Calculated shear modulus and minimum direct gap for crystals of three elements

These 14 crystals of three elements are listed with their shear modulus and minimum direct gap, which we calculated with r2SCAN in the unnamed code.

```
crystal            shear modulus (GPa)  minimum direct gap (eV)
LiNbO3 (R-3)                      40.8                    4.430
Ca3MgO4 (P4/mmm)                  86.7                    4.389
TaBO4 (I4_1/amd)                 171.6                    4.074
Si3SnO8 (P2/m)                   174.1                    3.948
TaNbO5 (Pmc2_1)                   20.1                    3.242
SrNiF6 (R-3m)                     29.6                    2.156
Ti3GeO8 (C2/m)                   125.3                    1.855
NaMgAs (P4/nmm)                   22.7                    1.698
NaBiSe2 (R-3m)                    23.8                    1.616
NbAu3Se4 (P-43m)                  17.3                    1.198
InCuO2 (P6_3/mmc)                 39.6                    1.181
Cd6Se5S (R3)                      15.2                    1.168
Cd2SeO (P-4m2)                    15.8                    0.484
CsCd4P3 (R-3m)                    24.1                    0.324
```

On the whole, the crystals with a higher shear modulus are also the ones with a larger minimum direct gap. The trend fails for InCuO2 and TaNbO5. InCuO2 leads in shear modulus, 39.6 GPa to 20.1 GPa, and yet its minimum direct gap of 1.181 eV is smaller than the 3.242 eV of TaNbO5. Split the table: the 3 crystals that contain cadmium average 0.659 eV in minimum direct gap, the remaining ones 2.708 eV. The largest minimum direct gap belongs to LiNbO3, at 4.430 eV, and the smallest minimum direct gap to CsCd4P3, at 0.324 eV.